The following table summarises the effective hole mass and volume per atom of 9 crystals of three elements, each calculated with LDA as implemented in SIESTA 5.4.2.

```
crystal,structure,hole mass (mₑ),volume per atom (Å³)
YAgF4,R-3m,3.1,13.66
LiTaO3,R-3c,1.6,10.29
AlBiO3,R3m,1.4,10.65
Li7NbO6,R3,1.2,8.93
CaZn3O4,I-42m,1.1,12.52
Mg5Se2S3,R3m,0.7,23.76
CdPbS2,R-3m,0.5,22.05
TiSnCl6,Fm-3m,0.3,32.29
CaZn2As2,P-3m1,0.1,19.73
```

At the two ends of the range in effective hole mass are YAgF4, with 3.1 mₑ, and CaZn2As2, with 0.1 mₑ. In most cases, a larger volume per atom goes together with a smaller effective hole mass. A comparison of YAgF4 with Li7NbO6 runs against this tendency: YAgF4 has a larger volume per atom (13.66 Å³ against 8.93 Å³), and yet its effective hole mass, 3.1 mₑ, is larger than the 1.2 mₑ of Li7NbO6.

Since LDA usually gives slightly smaller volumes than measured, the densities it gives are slightly too high.